# A table of films that contain tungsten with their surface energy and mean nearest-neighbour distance

The table below listed the surface energy and mean nearest-neighbour distance of 15 films that contain tungsten, all calculated with PET-OMat-S in UPET 0.3.1.

| crystal | crystal structure | film | surface energy (J/m²) | mean nearest-neighbour distance (Å) |
|---|---|---|---|---|
| MgWO4(001) | P2/c | 9.9 Å | 1.244 | 1.8863 |
| AlWCN(11-20) | P3m1 | 7.8 Å | 1.587 | 1.9212 |
| Rh2WO6(001) | P4_2/mnm | 9.0 Å | 1.421 | 1.9396 |
| VW2N3(010) | Amm2 | 5.7 Å | 2.107 | 2.0593 |
| HfWC(11-20) | P3m1 | 4.6 Å | 2.729 | 2.0875 |
| WMoN2(11-20) | P6_3/mmc | 7.0 Å | 2.026 | 2.1106 |
| TaWMoP3(11-20) | P3m1 | 4.8 Å | 2.068 | 2.4206 |
| WMo3(110) | Cmme | 3.9 Å | 2.951 | 2.4663 |
| TaWMo(110) | Fmm2 | 5.3 Å | 2.988 | 2.5620 |
| TaW2Si6(100) | C2/m | 7.9 Å | 2.139 | 2.5718 |
| WMo(110) | Cmme | 7.7 Å | 3.216 | 2.5873 |
| ReW2(001) | Fmmm | 13.2 Å | 3.149 | 2.6783 |
| NbWMo(001) | Cmcm | 6.8 Å | 2.798 | 2.7098 |
| NbWMo2(010) | Cmmm | 6.7 Å | 2.788 | 2.7144 |
| NbW2(001) | I4/mmm | 14.5 Å | 4.169 | 2.7247 |

When the crystals were compared by mean nearest-neighbour distance and by surface energy, a larger mean nearest-neighbour distance was mostly matched by a higher surface energy. For NbWMo2(010) compared with TaWMo(110), the tendency was reversed. The mean nearest-neighbour distance was 2.7144 Å against 2.5620 Å, while the surface energy was 2.788 J/m² against 2.988 J/m², so NbWMo2(010) had the larger mean nearest-neighbour distance and still the lower surface energy. Another departure appeared when WMoN2(11-20) was compared with VW2N3(010). Although WMoN2(11-20) had a larger mean nearest-neighbour distance (2.1106 Å versus 2.0593 Å), the surface energy we obtained for it, 2.026 J/m², was lower than that of VW2N3(010), which was 2.107 J/m².